Calculated values: volume per atom and minimum direct gap of crystals that contain antimony

Here are volume per atom and minimum direct gap of 10 crystals that contain antimony. Every number comes from a PBE calculation in VASP.

| crystal | structure | volume per atom (Å³) | minimum direct gap (eV) |
|---|---|---|---|
| Na4Ag2SbAs | Amm2 | 25.142 | 0.65 |
| Li2MgSb2O7 | I4/mmm | 11.835 | 1.76 |
| Al3Ga2Sb5 | R3m | 30.159 | 0.36 |
| Li3Zn2SbO6 | C2/m | 10.017 | 2.60 |
| Al4SbAs2P | Amm2 | 24.419 | 0.68 |
| CuSbSe2 | Pnma | 24.568 | 0.63 |
| Zn3WPb3Sb2O14 | P321 | 16.067 | 2.45 |
| Na2Pb6BiSbO12 | R-3 | 16.230 | 1.22 |
| KV2SbO8 | R-3 | 16.262 | 2.67 |
| Cs3Sb | Fm-3m | 51.067 | 0.97 |

Minimum direct gap and volume per atom run against each other here: a larger minimum direct gap mostly comes with a smaller volume per atom. KV2SbO8 and Li2MgSb2O7 do not fit the tendency. The minimum direct gap of KV2SbO8 is larger (2.67 eV against 1.76 eV), while its volume per atom is larger (16.262 Å³ against 11.835 Å³). The volume per atom of Cs3Sb is the largest in the set (51.067 Å³), and that of Li3Zn2SbO6 is the smallest (10.017 Å³). Splitting the table, the 5 crystals that contain oxygen average 14.082 Å³ in volume per atom, against 31.071 Å³ for all others. Volumes from PBE tend to come out a little large, which makes the densities a little low.